The table lists the defect formation energy and maximum shift of a host atom of 13 point defects in crystals that contain tin, calculated with r2SCAN in the unnamed code.

| crystal | crystal structure | defect | defect formation energy (eV) | max. shift of a host atom (Å) |
|---|---|---|---|---|
| MgRuSn4 | I4/mcm | Ru vacancy, cell of 23 atoms | 2.48 | 0.05 |
| SiGe4SnN8 | I-4 | Si-on-Ge antisite, cell of 28 atoms | -2.42 | 0.11 |
| SnPb3Se4 | Pm-3m | Pb vacancy, cell of 31 atoms | 2.30 | 0.12 |
| Cd2GeSnO6 | R3 | Cd vacancy (site 2 of 2), cell of 39 atoms | 5.82 | 0.15 |
| GeSn2Te4 | C2/m | Te vacancy (5-fold site), cell of 34 atoms | 0.83 | 0.25 |
| Si2Ge3SnN8 | Pm | Sn-on-Ge antisite (site 1 of 3), cell of 42 atoms | 0.83 | 0.25 |
| Y4Sn3 | I-43d | Sn-on-Y antisite, cell of 28 atoms | 4.37 | 0.26 |
| Ba2TiSnO6 | Amm2 | O vacancy (next to 1 Sn and 1 Ti), cell of 39 atoms | 4.70 | 0.27 |
| Zn3Al2SnO8 | Cm | H interstitial, cell of 29 atoms | 1.82 | 0.43 |
| Si2GeSnO8 | Imm2 | O vacancy (site 3 of 4), cell of 35 atoms | 5.21 | 0.46 |
| CaLaSn | P6_3/mmc | La vacancy, cell of 35 atoms | 0.42 | 0.54 |
| ZnSnAsP | Cc | O interstitial, cell of 33 atoms | -1.43 | 0.54 |
| GeSn | Pmma | Ge vacancy, cell of 31 atoms | 1.88 | 0.62 |

- The defect formation energy ranges from -2.42 eV for the Si-on-Ge antisite in SiGe4SnN8 to 5.82 eV for the Cd vacancy in Cd2GeSnO6.
- Knowing the defect formation energy of a crystal in this table tells little about its maximum shift of a host atom.
- The mean defect formation energy is 4.39 eV among the 4 crystals that contain oxygen and 1.03 eV among the rest.

The defects are neutral. Their energies refer to atoms exchanged with the pure elements.